**Films with (110) faces and their calculated maximum atomic spin moment and work function**

Calculations with r2SCAN in VASP supply the maximum atomic spin moment and work function of the 9 films with (110) faces shown below. All structures used here were first relaxed with PBEsol.

| crystal | crystal structure | film | max. spin moment of an atom (μB) | work function (eV) |
|---|---|---|---|---|
| CoNiPt(110) | I4mm | 3.7 Å | 2.163 | 5.1 |
| Fe(110) | bcc | 7.9 Å | 2.812 | 5.0 |
| MnAu4(110) | I4/m | 4.6 Å | 4.235 | 5.0 |
| Fe2CoNi(110) | P4/mmm | 8.1 Å | 3.115 | 4.8 |
| MnGaCo2(110) | Heusler | 6.0 Å | 3.573 | 4.7 |
| FeCo2Si(110) | Heusler | 3.9 Å | 3.111 | 4.6 |
| MnRh2Ge(110) | Heusler | 4.3 Å | 4.110 | 4.6 |
| FeNi(110) | P4/mmm | 8.7 Å | 3.121 | 4.6 |
| Co4Rh(110) | I4/m | 11.9 Å | 2.168 | 4.3 |

The values of the work function and those of the maximum atomic spin moment vary independently of one another, as far as this table shows. Of the crystals listed, 3 contain manganese. Their mean maximum atomic spin moment is 3.973 μB, compared with 2.748 μB for the others.